Elastic constant C11, formation energy, elastic constant C12 and elastic constant C44 across crystals that contain silver

Here 13 crystals that contain silver appear with their elastic constant C11, formation energy, elastic constant C12 and elastic constant C44, each computed with PET-MAD-S 1.6 using UPET 0.3.1.

```
crystal       structure  C11 (GPa)  formation energy (eV/atom)  C12 (GPa)  C44 (GPa)
BaAlAgH6          F-43m       41.6                      −0.198      49.44       21.3
AgSe        zinc blende       61.0                       0.076      57.81        7.8
YGaAg2H8            I-4       61.6                       0.025      41.54       17.0
AlCd2AgSe4        I-42m       65.9                      −0.757      44.33       23.2
LiCdAg2          P4/mmm       66.2                      −0.137      58.40       43.0
CuAgPdSb          F-43m       77.3                       0.009     103.43        9.0
AgSn2As2           R-3m       89.3                       0.030      40.59        4.0
Lu3ScAg4          Im-3m      102.9                      −0.306      56.63       43.4
Th2Ag            I4/mcm      106.5                      −0.187      61.74       22.8
Al3Ga3Ag2         P-4m2      120.1                       0.063      65.44        7.0
TiAlAgPd          F-43m      131.8                      −0.281     135.60       61.9
TiAlAgRu          I-4m2      198.0                      −0.307     185.81       68.6
La3AgIr8            R3m      239.6                      −0.521     139.88       45.5
```

The formation energy ranges from −0.757 eV/atom for AlCd2AgSe4 to 0.076 eV/atom for AgSe. A higher elastic constant C44 tends to go with a lower formation energy. TiAlAgPd breaks the pattern relative to AlCd2AgSe4. Its elastic constant C44 is higher (61.9 GPa against 23.2 GPa), and still its formation energy is higher (−0.281 eV/atom against −0.757 eV/atom). Compare AlCd2AgSe4 and Th2Ag: similar elastic constants C44 (23.2 GPa, 22.8 GPa), clearly different formation energies (−0.757 eV/atom, −0.187 eV/atom). The calculations do not establish that all of these crystals can be made. Some of them are purely theoretical.